## Lattice parameter a, formation energy and minimum direct gap calculated for crystals of space group P6_3mc that contain carbon

For 9 crystals of space group P6_3mc that contain carbon, we calculated the lattice parameter a, formation energy and minimum direct gap with LDA, using GPAW. The results are collected in the table below.

| crystal | a (Å) | formation energy (eV/atom) | minimum direct gap (eV) |
|---|---|---|---|
| CuCSN | 3.70 | 0.10 | 2.25 |
| SnC | 3.52 | 0.76 | 1.08 |
| AuCSN | 4.00 | 0.44 | 0.89 |
| HfSiC2 | 3.26 | -0.01 | 0.96 |
| VAlC2 | 3.26 | 0.17 | 0.81 |
| NbAlC2 | 3.41 | 0.07 | 0.38 |
| AgCSN | 4.06 | 0.26 | 1.98 |
| TaAlC2 | 3.42 | 0.02 | 1.03 |
| ZrSiC2 | 3.26 | 0.02 | 0.82 |

In the series CuCSN 3.70 Å, AgCSN 4.06 Å, AuCSN 4.00 Å, only one element changes, moving down a group of the periodic table, but the lattice parameter a does not change in one direction throughout. A larger lattice parameter a is mostly accompanied by a higher formation energy in this set, though not in every case. An example that departs from the trend is TaAlC2. Its lattice parameter a of 3.42 Å lies above the 3.26 Å of VAlC2, yet its formation energy is lower: 0.02 eV/atom against 0.17 eV/atom. Averaged over the 3 crystals that contain sulfur, the lattice parameter a is 3.92 Å. For the remaining crystals, the average is 3.35 Å.